For 9 crystals of space group P-62m that contain phosphorus, the maximum atomic spin moment, density, mean nearest-neighbour distance and density of states near the Fermi level were computed with PBE. The program used was VASP. The table summarises the results.

| crystal | max. spin moment of an atom (μB) | density (g/cm³) | mean nearest-neighbour distance (Å) | DOS within 0.2 eV of the Fermi level (states/eV per atom) |
|---|---|---|---|---|
| MnAgP | 3.9 | 6.5 | 2.55 | 0.823 |
| MnPtP | 3.2 | 10.9 | 2.37 | 0.660 |
| MnCoP | 2.8 | 7.1 | 2.27 | 0.529 |
| Mn2P | 2.7 | 6.7 | 2.32 | 0.882 |
| FeAgP | 2.6 | 7.2 | 2.47 | 0.924 |
| FeAuP | 2.6 | 10.2 | 2.36 | 0.830 |
| MnNiP | 2.4 | 7.0 | 2.26 | 0.644 |
| FeCuP | 1.9 | 6.9 | 2.30 | 0.509 |
| ZrFeP | 1.3 | 6.9 | 2.49 | 0.510 |

Knowing the mean nearest-neighbour distance of a crystal in this table does not allow a reliable guess at its density. The series FeCuP 6.9 g/cm³, FeAgP 7.2 g/cm³, FeAuP 10.2 g/cm³ is instructive. Only one element changes, moving down a group of the periodic table, and the density rises at every step.

It is worth knowing that volumes from PBE tend to be slightly larger than measured values. As a result, the densities come out slightly too low.